The table lists 8 crystals of two elements with their elastic constant C11 and volume per atom. All values were calculated with PBEsol in GPAW 26.7.0.

```
crystal,structure,C11 (GPa),volume per atom (Å³)
Ge3N4,Fd-3m,401.09,10.02
InIr3,Cu3Au type,353.45,15.21
InN,zinc blende,174.42,15.44
ZrZn,CsCl type,153.71,17.81
Ge7C,P-43m,131.99,19.83
SiGe,R3,164.90,21.41
AlSb,zinc blende,81.20,29.11
BaS,rock salt,105.24,31.99
```

Of all the crystals here, BaS has the largest volume per atom: 31.99 Å³. At the other end sits Ge3N4, with 10.02 Å³. Compare the volume per atom with the elastic constant C11. In most cases the crystal whose volume per atom is larger has the lower elastic constant C11. SiGe is an exception. Its volume per atom is larger than that of ZrZn (21.41 Å³ against 17.81 Å³). Yet its elastic constant C11 is higher: 164.90 GPa against 153.71 GPa. With 15.21 Å³ and 15.44 Å³, InIr3 and InN are nearly level in volume per atom. In elastic constant C11 they differ clearly: 353.45 GPa against 174.42 GPa.